### Calculated values of band gaps for crystals of space group P4_2/mnm that contain oxygen

Using GPAW, we computed the band gaps of 7 crystals of space group P4_2/mnm that contain oxygen at the PBE0@PBE level. The results are listed in the table. All calculations were performed on structures that had previously been relaxed with PBEsol. Unlike the other columns, the mean atomic mass does not result from the calculations and is obtained from the formula alone.

| crystal | mean atomic mass (u) | band gap (eV) |
|---|---|---|
| ZrO2 | 41.07 | 6.34 |
| MgAs2O6 | 30.02 | 3.19 |
| MgO | 20.15 | 5.80 |
| SnO2 | 50.24 | 3.47 |
| MgTa2O6 | 53.58 | 5.49 |
| BeO | 12.51 | 9.78 |
| SiO2 | 20.03 | 8.26 |

In general, the band gap decreases as the mean atomic mass increases, so that a higher mean atomic mass mostly goes with a smaller band gap. This trend is not without exceptions. MgTa2O6 has a higher mean atomic mass than MgAs2O6 (53.58 u against 30.02 u), yet its band gap is larger (5.49 eV against 3.19 eV).